Calculated maximum gap near the Fermi level and distance to the site's neighbours for indium-doped crystals

This page collects calculated maximum gap near the Fermi level and distance to the site's neighbours for 9 indium-doped crystals. The calculations used r2SCAN in VASP 6.6.1.

| crystal | crystal structure | defect | max. gap near the Fermi level (eV) | mean distance to neighbours (Å) |
|---|---|---|---|---|
| Cd2HgTe3 | Pm | In-doped, cell of 24 atoms | 0.29 | 2.8714 |
| CdAs2 | I4_122 | In-doped, cell of 24 atoms | 0.32 | 2.7799 |
| SiGe | Pmma | In-doped, cell of 32 atoms | 0.37 | 2.5532 |
| Al5B2As5P2 | R3m | In-doped, cell of 42 atoms | 0.39 | 2.5459 |
| Al4GaSb2As3 | Imm2 | In-doped, cell of 30 atoms | 1.14 | 2.6784 |
| BeAg2SnS4 | I-4 | In-doped, cell of 32 atoms | 1.44 | 2.4633 |
| SiC | P6_3mc | In-doped, cell of 32 atoms | 2.00 | 2.1191 |
| MgF2 | P4_2/mnm | In-doped, cell of 24 atoms | 4.81 | 2.2428 |
| YF3 | ReO3 type | In-doped, cell of 32 atoms | 6.88 | 2.1072 |

The largest maximum gap near the Fermi level in the table belongs to In-doped YF3, at 6.88 eV. The smallest belongs to In-doped Cd2HgTe3, at 0.29 eV. The distance to the site's neighbours and the maximum gap near the Fermi level tend to move in opposite directions. Compare In-doped Al4GaSb2As3 (distance to the site's neighbours 2.6784 Å, maximum gap near the Fermi level 1.14 eV) with In-doped SiGe (distance to the site's neighbours 2.5532 Å, maximum gap near the Fermi level 0.37 eV). Here the crystal with the larger distance to the site's neighbours has the larger maximum gap near the Fermi level.